Calculations with r2SCAN in VASP provided the bulk modulus and maximum zone-centre phonon frequency without LO shift of 15 crystals that contain magnesium, which are presented in the following table.

| crystal | bulk modulus (GPa) | max. phonon at Γ, no LO shift (cm⁻¹) |
|---|---|---|
| Mg3Bi2 (P-3m1) | 41 | 241 |
| MgTe (wurtzite) | 38 | 266 |
| MgAl (P4/mmm) | 61 | 291 |
| MgTi (CsCl type) | 74 | 292 |
| Mg2Ge (P4/nmm) | 56 | 317 |
| Mg2TeS (I-42d) | 48 | 330 |
| MgTiGaIr (F-43m) | 162 | 341 |
| Mg4CdSe3S2 (I-4m2) | 55 | 380 |
| MgO (zinc blende) | 130 | 516 |
| Mg3Be2Se4S (I-4m2) | 63 | 527 |
| MgHgO2 (R-3m) | 109 | 679 |
| Mg2SnO4 (spinel) | 161 | 729 |
| MgGeN2 (P3m1) | 149 | 834 |
| Mg2SiO4 (spinel) | 196 | 835 |
| CaMgFeH6 (F-43m) | 72 | 1839 |

With a bulk modulus of 196 GPa, Mg2SiO4 stands at the top of the set. MgTe stands at the bottom, with 38 GPa. On the whole, a higher bulk modulus is accompanied by a higher maximum zone-centre phonon frequency without LO shift. MgTiGaIr and CaMgFeH6 go against this tendency. MgTiGaIr has the higher bulk modulus of the two (162 GPa against 72 GPa). Yet its maximum zone-centre phonon frequency without LO shift is lower: 341 cm⁻¹ against 1839 cm⁻¹.